**Calculated Debye temperature and Poisson's ratio of crystals of space group P4/mmm**

We calculated the Debye temperature and Poisson's ratio of 8 crystals of space group P4/mmm with PET-MAD-S 1.6, using UPET. The results are collected in the table.

<table>
<tr><th>crystal</th><th>elastic Debye temperature (K)</th><th>Poisson's ratio</th></tr>
<tr><td>CuGePF</td><td>391.8</td><td>0.289</td></tr>
<tr><td>CuPbPF</td><td>253.2</td><td>0.304</td></tr>
<tr><td>ScAlN2</td><td>1017.6</td><td>0.165</td></tr>
<tr><td>TaNb2Mo3</td><td>325.9</td><td>0.316</td></tr>
<tr><td>BaSrCl4</td><td>215.5</td><td>0.331</td></tr>
<tr><td>SrCaAsBr</td><td>294.7</td><td>0.198</td></tr>
<tr><td>HfPdGe2</td><td>244.7</td><td>0.349</td></tr>
<tr><td>CuSnPF</td><td>322.9</td><td>0.292</td></tr>
</table>

The Poisson's ratio ranges from 0.165 for ScAlN2 to 0.349 for HfPdGe2. As a rule, the Debye temperature is lower where the Poisson's ratio is higher, though the rule is not strict.

The tendency does not hold for TaNb2Mo3 and SrCaAsBr. With 0.316 against 0.198, TaNb2Mo3 has the higher Poisson's ratio, but with 325.9 K against 294.7 K, its Debye temperature is higher. The series CuGePF 0.289, CuSnPF 0.292, CuPbPF 0.304 replaces one element by the next heavier member of its group each time. The Poisson's ratio grows with every replacement.